## Calculated mean nearest-neighbour distance and density for crystals that contain oxygen

For 9 crystals that contain oxygen, we calculated the mean nearest-neighbour distance and density with MACE-MPA-0, using MACE. The results are given below. Unlike the other columns, the mean atomic mass is derived from the formula rather than calculated.

```
crystal    structure  mean nearest-neighbour distance (Å)  density (g/cm³)  mean atomic mass (u)
YAlO3             Cc                               1.8391            3.559                 32.78
RbScTiO4        I4mm                               2.1242            3.730                 34.61
MoO3          P6/mmm                               1.9260            3.838                 35.99
TiNb3O8         C2/m                               2.0247            5.287                 37.88
CsLiNb2O6        R32                               2.2088            5.115                 42.17
Mg3HgO4           Cm                               2.0172            5.180                 42.19
Zr3SnO8        I-42m                               2.0658            6.089                 43.36
ScTaO4          C2/c                               1.9523            7.057                 48.32
AlGaBi2O6         R3                               2.0085            8.378                 61.07
```

The mean atomic mass and the mean nearest-neighbour distance show no clear relation in this set. Values of the mean nearest-neighbour distance lie between 1.8391 Å, for YAlO3, and 2.2088 Å, for CsLiNb2O6.